Bulk modulus, minimum optical phonon frequency and Young's modulus in a set of crystals that contain bismuth

For 14 crystals that contain bismuth, the bulk modulus, minimum optical phonon frequency and Young's modulus were calculated with PBEsol using GPAW 26.7.0, and the results are given below.

```
crystal       structure  bulk modulus (GPa)  min. optical phonon at Γ (cm⁻¹)  Young's modulus (GPa)
K3Bi              Fm-3m               13.50                            55.28                   18.1
K5Sr2Bi3         I4/mmm               15.36                            27.98                   23.8
KSnBi            P6_3mc               21.50                            26.83                   30.7
CaPbBi2          P4/mmm               47.64                            55.18                   31.1
RbBiTe2            R-3m               27.66                            54.63                   38.4
InBi             P4/nmm               40.49                            42.25                   47.7
LiBiTe2            R-3m               34.63                            64.51                   52.0
Li6BiAs          P4/mmm               34.68                            38.46                   65.7
ZnSiBiSb     I2_12_12_1               49.86                            40.32                   65.8
Al4Bi2SbP          Pmm2               54.25                            34.28                   71.9
Al8BiAs7           Pmm2               67.65                            35.46                   93.0
TaNbBi2            Imm2              124.91                            81.74                  132.4
YNiBi      half-Heusler               91.42                           152.98                  139.5
B4BiP3             Amm2              139.37                            98.85                  268.7
```

As a tendency, the bulk modulus increases with the Young's modulus, so crystals with a higher Young's modulus mostly show a higher bulk modulus. LiBiTe2 and CaPbBi2 break the pattern. The Young's modulus is 52.0 GPa for LiBiTe2 and 31.1 GPa for CaPbBi2, yet the bulk modulus of LiBiTe2, 34.63 GPa, is lower than the 47.64 GPa of CaPbBi2.

Grouping the crystals shows that the 3 which contain potassium reach a mean Young's modulus of 24.2 GPa, against 91.5 GPa for the others. The Young's modulus ranges from 18.1 GPa for K3Bi to 268.7 GPa for B4BiP3.